For 6 crystals that contain bismuth, band gap, formation energy and volume per atom were calculated with HSE06, using the unnamed code. The table gives the results.

```
crystal     structure  band gap (eV)  formation energy (eV/atom)  volume per atom (Å³)
Li9BiSb2         Immm            1.0                     −0.6959                17.684
ThBi        NiAs type            0.0                     −0.7200                34.660
In6Bi2Sb3P         Cm            0.0                     −0.1533                34.392
CdBiO3             R3            1.9                     −0.9556                14.393
ThBi        CsCl type            0.0                     −0.7118                30.166
Cd2BiSbO6          R3            2.9                     −1.2124                13.697
```

As a rule, where the band gap is larger, the volume per atom is smaller.